Calculated change in volume per atom, maximum atomic spin moment and maximum gap near the Fermi level for point defects in crystals that contain vanadium

This table holds change in volume per atom, maximum atomic spin moment and maximum gap near the Fermi level for 13 point defects in crystals that contain vanadium. The values come from PBE calculations in VASP 6.6.1.

| crystal | crystal structure | defect | change in volume (%) | max. spin moment of an atom (μB) | max. gap near the Fermi level (eV) |
|---|---|---|---|---|---|
| Li2VAlO4 | P2/m | Hg-doped, cell of 32 atoms | 5.85 | 1.61 | 0.8 |
| LiMgVO4 | Cmcm | P-doped, cell of 28 atoms | 5.71 | 0.33 | 1.1 |
| VAlO4 | P6_3mc | Pb-doped, cell of 36 atoms | 3.77 | 0.22 | 2.5 |
| CaV2O6 | C2/m | 25% Mo | 2.93 | 0.39 | 2.5 |
| VInB2O6 | R-3 | Sn-doped, cell of 40 atoms | 2.44 | 2.11 | 2.5 |
| TiVO3 | R3c | Zr-doped, cell of 40 atoms | 1.67 | 1.85 | 0.3 |
| VCu3S4 | P-43m | Mo-doped, cell of 32 atoms | 0.96 | 0.46 | 0.9 |
| VInO4 | Cmcm | 16.7% Sn | 0.57 | 0.24 | 2.4 |
| Ti3VO8 | Pm | Cl-doped, cell of 24 atoms | 0.49 | 1.40 | 2.3 |
| KVH3 | cubic perovskite | Cr-doped, cell of 40 atoms | 0.11 | 3.58 | 0.4 |
| RbVCl3 | P6_3/mmc | 5.56% S | −0.98 | 2.56 | 0.3 |
| V2Zn3O8 | Cmce | Al-doped, cell of 26 atoms | −2.29 | 0.26 | 2.7 |
| V2O5 | Pnma | N-doped, cell of 28 atoms | −4.05 | 0.47 | 0.8 |

As a rule, a larger maximum gap near the Fermi level goes with a smaller maximum atomic spin moment in this table. One exception: Sn-doped VInB2O6 has a larger maximum gap near the Fermi level than Mo-doped VCu3S4 (2.5 eV against 0.9 eV), while its maximum atomic spin moment is larger (2.11 μB against 0.46 μB). Mean maximum gap near the Fermi level: 1.8 eV for the 10 crystals that contain oxygen, 0.5 eV for the rest.